Calculated mean nearest-neighbour distance and surface energy of films that contain selenium

In the table I have put together the mean nearest-neighbour distance and surface energy of 6 films that contain selenium. I calculated every value myself in SevenNet 0.13.0 at the SevenNet-0 level.

| crystal | crystal structure | film | mean nearest-neighbour distance (Å) | surface energy (J/m²) |
|---|---|---|---|---|
| Pb3Se2S(010) | Immm | 12.1 Å | 2.85 | 0.1 |
| Sn2TeSe(11-20) | R-3m | 8.7 Å | 2.85 | 0.2 |
| Sn2SeS(100) | Pmn2_1 | 8.2 Å | 2.63 | 0.2 |
| CdPb2SeS2(10-10) | P-3m1 | 7.1 Å | 2.68 | 0.3 |
| SnPb2SeS2(11-20) | P3m1 | 6.4 Å | 2.69 | 0.3 |
| Ta2SeC(11-20) | P-6m2 | 4.8 Å | 2.25 | 1.2 |

- Of all the crystals in the table, Ta2SeC(11-20) has the highest surface energy (1.2 J/m²) and Pb3Se2S(010) the lowest (0.1 J/m²).
- There is a rough trend in the table. The crystals with a larger mean nearest-neighbour distance usually have a lower surface energy.
- I noticed at least one case that does not fit. With 2.69 Å, the mean nearest-neighbour distance of SnPb2SeS2(11-20) is larger than the 2.63 Å of Sn2SeS(100), but the surface energy of SnPb2SeS2(11-20) is higher, at 0.3 J/m² against 0.2 J/m².